VASP 6.6.1 was used to calculate the densities of states near the Fermi level of 8 crystals of two elements with HSE06, and the results were entered in the table. Before these calculations, all structures had been relaxed using PBEsol. The column of mean atomic masses was obtained from the formulas, not from the calculations.

```
crystal             DOS within 0.2 eV of the Fermi level (states/eV per atom)  mean atomic mass (u)
CrMo (Cmmm)                                                              0.45                 73.97
HgS (rock salt)                                                          0.33                116.33
ZnPd3 (Cmmm)                                                             0.51                 96.16
ReGe (P2_13)                                                             0.46                129.42
YNi2 (cubic Laves)                                                       0.26                 68.76
PtSi4 (Ccce)                                                             0.06                 61.48
Al2Ni (Immm)                                                             0.21                 37.55
Ta2Cu3 (P4/nmm)                                                          0.58                110.51
```

Crystals with a higher mean atomic mass tended to have a higher density of states near the Fermi level as well. The tendency did not hold for HgS and ZnPd3. With a higher mean atomic mass (116.33 u against 96.16 u), HgS nevertheless had the lower density of states near the Fermi level of the two (0.33 states/eV per atom against 0.51 states/eV per atom).